# Calculated density of states near the Fermi level, change in volume per atom and distance to the site's neighbours of point defects in crystals that contain oxygen

The table below collects the density of states near the Fermi level, change in volume per atom and distance to the site's neighbours of 8 point defects in crystals that contain oxygen, all of which were calculated with AM05 in SIESTA 5.4.2.

| crystal | crystal structure | defect | DOS within 0.4 eV of the Fermi level (states/eV per atom) | change in volume (%) | mean distance to neighbours (Å) |
|---|---|---|---|---|---|
| TiNbO4 | Imm2 | 25% N | 0.00 | -1.4 | 1.9654 |
| BaBiO3 | C2/m | 8.33% N | 0.19 | -0.8 | 2.1914 |
| BaNbO3 | P6_3/mmc | Cs-doped, cell of 30 atoms | 0.25 | 1.5 | 2.9841 |
| CoPtO2 | R-3m | 14.3% Ag | 0.33 | 1.0 | 2.1028 |
| NaTi2O3 | P-3m1 | 8.33% F | 0.39 | 2.2 | 2.2880 |
| Sr2CuO4 | I4/mmm | N-doped, cell of 35 atoms | 0.48 | 0.9 | 1.8315 |
| Ba2LiOsO6 | Fm-3m | 4.17% S | 0.49 | 3.4 | 2.2594 |
| RuO2 | rutile | 25% Co | 0.60 | -4.1 | 1.9035 |

The highest density of states near the Fermi level in the table is found for RuO2 with 25% Co, namely 0.60 states/eV per atom, and the lowest for TiNbO4 with 25% N, namely 0.00 states/eV per atom. For the crystals considered here, knowing the density of states near the Fermi level says little about the distance to the site's neighbours, as no consistent relation between them can be seen.